The table below lists the band gaps of 9 crystals of space group R-3m, calculated with LDA in FLEUR MaX-R8.1. The crystal structures were relaxed with PBEsol before these calculations. Keep in mind that the mean atomic mass comes straight from the formula, not from the calculations. As a rule, LDA gives band gaps that are somewhat smaller than the measured ones.

<table>
<tr><th>crystal</th><th>mean atomic mass (u)</th><th>band gap (eV)</th></tr>
<tr><td>ZrCdBi2</td><td>155</td><td>0.000</td></tr>
<tr><td>NaCoO2</td><td>28</td><td>0.756</td></tr>
<tr><td>SrZn3O4</td><td>43</td><td>1.392</td></tr>
<tr><td>Lu2BiSb</td><td>170</td><td>0.000</td></tr>
<tr><td>MgCdSe2</td><td>74</td><td>0.443</td></tr>
<tr><td>YIn3N4</td><td>61</td><td>0.713</td></tr>
<tr><td>AlCuSe2</td><td>62</td><td>0.883</td></tr>
<tr><td>Ca2NCl</td><td>32</td><td>2.186</td></tr>
<tr><td>Ca2PI</td><td>60</td><td>1.446</td></tr>
</table>

The mean atomic mass mostly falls as the band gap rises. Ca2PI does not fit this tendency. Its band gap is larger than that of NaCoO2 (1.446 eV against 0.756 eV), yet its mean atomic mass is higher (60 u against 28 u).